# Minimum optical phonon frequency and elastic constant C33 of crystals of three elements

Calculations with PET-OMAD-S in UPET 0.3.1 supply the minimum optical phonon frequency and elastic constant C33 of 11 crystals of three elements, which the following table sets side by side.

```
crystal           min. optical phonon at Γ (cm⁻¹)  C33 (GPa)
RbLuTe2 (R-3m)                                 64         52
InSbS2 (R-3m)                                  58         56
NaGaSe2 (R-3m)                                 89         73
CuAgSn (I4/mmm)                                60        154
BiPO4 (I4_1/a)                                 77        187
LiMgPt6 (P4/mmm)                               80        260
TaCo2Ru (P4/mmm)                              146        377
TiTa5C6 (P-3m1)                                71        447
Ta3Al3N8 (R-3m)                                95        490
WMoSi4 (P4/mmm)                               150        496
ZrTaC2 (P4/mmm)                               187        604
```

Crystals with a higher elastic constant C33 mostly have a higher minimum optical phonon frequency as well. The trend does not hold for TiTa5C6 and NaGaSe2. The elastic constant C33 of TiTa5C6 (447 GPa) exceeds that of NaGaSe2 (73 GPa), while the minimum optical phonon frequency of TiTa5C6 (71 cm⁻¹) is lower than the 89 cm⁻¹ of NaGaSe2. The 4 crystals that contain tantalum have a mean minimum optical phonon frequency of 125 cm⁻¹, while the others average 83 cm⁻¹. Between InSbS2, at 58 cm⁻¹, and ZrTaC2, at 187 cm⁻¹, lie the minimum optical phonon frequencies of all the other crystals. Compare Ta3Al3N8 and WMoSi4: almost equal in elastic constant C33 (490 GPa and 496 GPa), they part ways in minimum optical phonon frequency (95 cm⁻¹ and 150 cm⁻¹).